The table lists maximum shift of a host atom and density of states near the Fermi level for 11 point defects in crystals that contain germanium. All values were calculated with PBE in GPAW 26.7.0.

```json
[
  {"crystal": "GeSn", "crystal structure": "R-3m", "defect": "Sn-on-Ge antisite, cell of 28 atoms", "max. shift of a host atom (Å)": 0.137, "DOS within 0.4 eV of the Fermi level (states/eV per atom)": 0.081},
  {"crystal": "Si4GeSnC4", "crystal structure": "P3m1", "defect": "Si vacancy (site 1 of 4), cell of 29 atoms", "max. shift of a host atom (Å)": 0.363, "DOS within 0.4 eV of the Fermi level (states/eV per atom)": 0.088},
  {"crystal": "Si6GeC5", "crystal structure": "Cm", "defect": "Cu interstitial, cell of 25 atoms", "max. shift of a host atom (Å)": 0.718, "DOS within 0.4 eV of the Fermi level (states/eV per atom)": 0.123},
  {"crystal": "Ge3C", "crystal structure": "P-4m2", "defect": "Ge vacancy (next to 4 Ge), cell of 31 atoms", "max. shift of a host atom (Å)": 0.441, "DOS within 0.4 eV of the Fermi level (states/eV per atom)": 0.141},
  {"crystal": "Si2GeC", "crystal structure": "P3m1", "defect": "Ge vacancy (site 2 of 3), cell of 35 atoms", "max. shift of a host atom (Å)": 0.528, "DOS within 0.4 eV of the Fermi level (states/eV per atom)": 0.159},
  {"crystal": "Ge5C", "crystal structure": "C2/m", "defect": "C vacancy, cell of 23 atoms", "max. shift of a host atom (Å)": 0.711, "DOS within 0.4 eV of the Fermi level (states/eV per atom)": 0.195},
  {"crystal": "Ge3Sn", "crystal structure": "P6_3mc", "defect": "Sn interstitial, cell of 33 atoms", "max. shift of a host atom (Å)": 2.577, "DOS within 0.4 eV of the Fermi level (states/eV per atom)": 0.223},
  {"crystal": "SiGe2Sn", "crystal structure": "R3m", "defect": "Sn vacancy, cell of 27 atoms", "max. shift of a host atom (Å)": 0.663, "DOS within 0.4 eV of the Fermi level (states/eV per atom)": 0.252},
  {"crystal": "Ge4SnC", "crystal structure": "P3m1", "defect": "C vacancy, cell of 23 atoms", "max. shift of a host atom (Å)": 1.185, "DOS within 0.4 eV of the Fermi level (states/eV per atom)": 0.312},
  {"crystal": "WMoSi3Ge", "crystal structure": "P2_1/m", "defect": "Si-on-W antisite, cell of 24 atoms", "max. shift of a host atom (Å)": 0.208, "DOS within 0.4 eV of the Fermi level (states/eV per atom)": 0.328},
  {"crystal": "Ge", "crystal structure": "Pm-3m", "defect": "N interstitial, cell of 33 atoms", "max. shift of a host atom (Å)": 0.086, "DOS within 0.4 eV of the Fermi level (states/eV per atom)": 0.492}
]
```

No clear trend links density of states near the Fermi level to maximum shift of a host atom in this set.